## Point defects in crystals that contain oxygen: maximum gap near the Fermi level and maximum atomic spin moment

We calculated the maximum gap near the Fermi level and maximum atomic spin moment of 15 point defects in crystals that contain oxygen with LDA, using GPAW, and collected the results in the table below. For the structures, we relied on a prior relaxation with PBE.

| crystal | crystal structure | defect | max. gap near the Fermi level (eV) | max. spin moment of an atom (μB) |
|---|---|---|---|---|
| AlInO3 | R3c | F interstitial, cell of 41 atoms | 2.1 | 0.13 |
| HfTiSi2O8 | Cmmm | F interstitial, cell of 25 atoms | 1.4 | 0.23 |
| AlGaO3 | R32 | Al vacancy, cell of 39 atoms | 3.5 | 0.23 |
| MgAl2O4 | R3m | N-doped, cell of 28 atoms | 3.2 | 0.25 |
| TiWBi2O8 | C2 | Bi vacancy (site 1 of 2), cell of 23 atoms | 1.8 | 0.29 |
| KSrCO3F | Amm2 | Bi-doped, +2% biaxial strain in the (11-20) plane, cell of 28 atoms | 2.6 | 0.30 |
| Si3GeO8 | C2 | 6.25% N | 3.6 | 0.30 |
| Mg2B2O5 | P-1 | 10% N | 3.4 | 0.30 |
| Au2O3 | Fdd2 | 16.7% N | 0.7 | 0.33 |
| MgBe3O4 | Cm | Be vacancy (site 3 of 3), cell of 31 atoms | 4.3 | 0.34 |
| HfSn3O8 | Pmmm | Sn vacancy (site 3 of 3), cell of 23 atoms | 1.5 | 0.37 |
| ZrHf3O8 | I-42m | Hf vacancy (site 2 of 2), cell of 23 atoms | 3.8 | 0.39 |
| HfSnO4 | Cmmm | Sn vacancy, +1.6% biaxial strain in the (100) plane, cell of 23 atoms | 2.4 | 0.45 |
| Hf2SiGeO8 | I-4 | Nb-doped, cell of 24 atoms | 2.8 | 0.71 |
| WMoO6 | P4mm | W vacancy, cell of 31 atoms | 1.3 | 1.13 |

We see no clear link between the maximum gap near the Fermi level and the maximum atomic spin moment for these crystals. The maximum atomic spin moment is largest for the W vacancy in WMoO6 (1.13 μB) and smallest for the F interstitial in AlInO3 (0.13 μB).